The Fermi velocity, density of states near the Fermi level and minimum optical phonon frequency of crystals that contain oxygen

For 7 crystals that contain oxygen, the table gives the Fermi velocity, density of states near the Fermi level and minimum optical phonon frequency as PBE calculations in VASP yield them.

```
crystal  structure  mean Fermi velocity (×10⁵ m/s)  DOS within 0.2 eV of the Fermi level (states/eV per atom)  min. optical phonon at Γ (cm⁻¹)
FeNiO2      P4/mmm                            1.22                                                      1.002                            55.58
Nb2CO         P3m1                            2.77                                                      0.290                           127.16
MgCuO2       P-6m2                            2.85                                                      0.468                           201.09
AgO       P4_2/mmc                            3.53                                                      0.449                           117.09
AgHgO       P4/mmm                            5.27                                                      0.401                           -44.17
ZnSnO2      P4/mmm                            6.13                                                      0.224                          -186.06
CaCuO2      P4/mmm                            6.56                                                      0.182                            81.69
```

- As a rule, the crystals with the higher density of states near the Fermi level show the lower Fermi velocity.
- One exception involves AgO and Nb2CO. Although AgO has the higher density of states near the Fermi level, with 0.449 states/eV per atom against 0.290 states/eV per atom, its Fermi velocity of 3.53 ×10⁵ m/s is higher than that of Nb2CO, 2.77 ×10⁵ m/s.
- The Fermi velocity ranges from 1.22 ×10⁵ m/s for FeNiO2 to 6.56 ×10⁵ m/s for CaCuO2.

Negative values in this table denote imaginary phonon frequencies. Where one appears, the structure is not stable in this form.